# Crystals that contain oxygen, with mean nearest-neighbour distance and band gap

This table holds calculated mean nearest-neighbour distance and band gap for 10 crystals that contain oxygen. The method is PBEsol, and the program is VASP 6.6.1.

| crystal | structure | mean nearest-neighbour distance (Å) | band gap (eV) |
|---|---|---|---|
| Fe2As2O7 | C2/m | 1.8089 | 0.00 |
| CeRuPO | P4/nmm | 2.3129 | 0.00 |
| Ca2InSbO6 | P4/mmm | 2.1204 | 0.29 |
| CoHO2 | Cmcm | 1.5496 | 0.00 |
| InCu3Rh2O6 | C2/m | 1.8882 | 0.74 |
| Sr3Tc2O8 | R-3m | 1.9590 | 0.00 |
| ZnSi2GeO6 | R3 | 1.8142 | 3.14 |
| Sr3Ti2SnO9 | P4/mmm | 2.1160 | 1.85 |
| HfSi3O8 | Cmmm | 1.8133 | 3.27 |
| Ba2SrZr3O9 | Pmm2 | 2.2283 | 3.19 |

Same mean nearest-neighbour distance within a small margin, 1.8089 Å for Fe2As2O7 and 1.8142 Å for ZnSi2GeO6, but a clear gap in band gap: 0.00 eV and 3.14 eV. Knowing the mean nearest-neighbour distance of a crystal in this table tells us little about its band gap. Measured band gaps are usually larger than those calculated with PBEsol.